The maximum atomic spin moment, density and mean nearest-neighbour distance in this table rest on calculations with PBEsol in Quantum ESPRESSO and cover 7 crystals of space group P-6m2.

| crystal | max. spin moment of an atom (μB) | density (g/cm³) | mean nearest-neighbour distance (Å) |
|---|---|---|---|
| InCuO2 | 0.0 | 6.686 | 2.1518 |
| MnNi3 | 0.6 | 9.264 | 2.4217 |
| Fe5Ni | 1.0 | 9.363 | 2.3793 |
| CoNiRu2 | 1.1 | 11.104 | 2.5132 |
| Co2CuAg | 1.8 | 9.698 | 2.5188 |
| Mn2SiSn | 1.9 | 6.823 | 2.4857 |
| BaSrMn2O6 | 2.4 | 5.566 | 2.0713 |

CoNiRu2 shows the highest density in the table, at 11.104 g/cm³, while BaSrMn2O6 shows the lowest density, at 5.566 g/cm³. A larger mean nearest-neighbour distance generally goes along with a higher density in this table, although the trend is not strict.

One exception involves Mn2SiSn and Fe5Ni. The mean nearest-neighbour distance of Mn2SiSn (2.4857 Å) exceeds that of Fe5Ni (2.3793 Å), while its density (6.823 g/cm³) is lower than that of Fe5Ni (9.363 g/cm³). The 3 crystals that contain nickel have a mean density of 9.910 g/cm³, the others a mean of 7.193 g/cm³.